**Crystals of space group R3m: maximum zone-centre phonon frequency without LO shift and transverse speed of sound**

Each of the 18 crystals of space group R3m in the table was calculated with PET-OMat-S in UPET, and the table gives the resulting maximum zone-centre phonon frequency without LO shift and transverse speed of sound.

\begin{tabular}{lrr}
\hline
crystal & max. phonon at Γ, no LO shift (cm⁻¹) & transverse speed of sound (km/s) \\
\hline
Ti6VC2N5 & 690 & 5.6 \\
Zr2Ti5C3N4 & 682 & 5.2 \\
ZrHf4CN4 & 598 & 3.5 \\
Be3Hg2Se3S2 & 584 & 2.3 \\
Mo3N2 & 563 & 2.7 \\
ZrHf2N2 & 486 & 3.1 \\
Al4CdAs4S & 439 & 3.0 \\
AlIn2As2P5 & 398 & 2.3 \\
GaAlAs2 & 347 & 3.0 \\
AlCdSbSe & 329 & 2.1 \\
Mg2Zn5CdSe8 & 312 & 2.2 \\
Ti4CrFe2Ni & 282 & 3.2 \\
CdHgS2 & 275 & 1.7 \\
V2Ir9W & 252 & 3.2 \\
CrCdTe2 & 193 & 1.2 \\
GaAuTe2 & 192 & 1.3 \\
In4AuSb5 & 164 & 1.2 \\
CdPbTeSe & 127 & 1.5 \\
\hline
\end{tabular}

Averaged over the 3 crystals that contain carbon, the transverse speed of sound is 4.8 km/s, while the remaining crystals average 2.3 km/s. In most pairs of crystals, the one with the higher transverse speed of sound also has the higher maximum zone-centre phonon frequency without LO shift. The comparison of Ti4CrFe2Ni with Be3Hg2Se3S2 runs against the tendency: the transverse speed of sound of Ti4CrFe2Ni is higher (3.2 km/s against 2.3 km/s), whereas its maximum zone-centre phonon frequency without LO shift is lower (282 cm⁻¹ against 584 cm⁻¹).